The formation energy, density and volume per atom shown here for 12 crystals of space group I4/mmm that contain rhodium are calculated values. MACE was used, with MACE-MPA-0 as the method. No calculation is needed for the mean atomic mass, which is given by the formula.

```
crystal        formation energy (eV/atom)  density (g/cm³)  mean atomic mass (u)  volume per atom (Å³)
Sr3Rh2O7                           −1.929            5.907                    48                  13.6
Al8Co4Ni2PtRh                      −0.716            7.324                    54                  12.3
Co4Rh                               0.054            9.593                    68                  11.7
Cu2Rh                               0.064            9.889                    77                  12.9
NdRh2Si2                           −1.100            7.805                    81                  17.3
Co2Rh2Ru                            0.069           10.820                    85                  13.0
YRh2Ge2                            −0.903            8.191                    88                  17.8
NiRh2                               0.043           11.031                    88                  13.3
LaRh2Ge2                           −0.921            8.570                    98                  19.0
BaRh2As2                           −0.829            7.333                    99                  22.3
EuRh2As2                           −0.842            8.465                   102                  19.9
Rh8Mo                              −0.114           11.806                   102                  14.4
```

When the crystals are compared by mean atomic mass, those with the higher values are mostly found to have a larger volume per atom too. Cu2Rh and Sr3Rh2O7 go against this. Although the mean atomic mass of Cu2Rh (77 u) is higher than that of Sr3Rh2O7 (48 u), a smaller volume per atom is obtained for Cu2Rh: 12.9 Å³ against 13.6 Å³. Among the listed crystals, 3 contain cobalt. Their mean volume per atom is 12.3 Å³, against 16.7 Å³ for the others.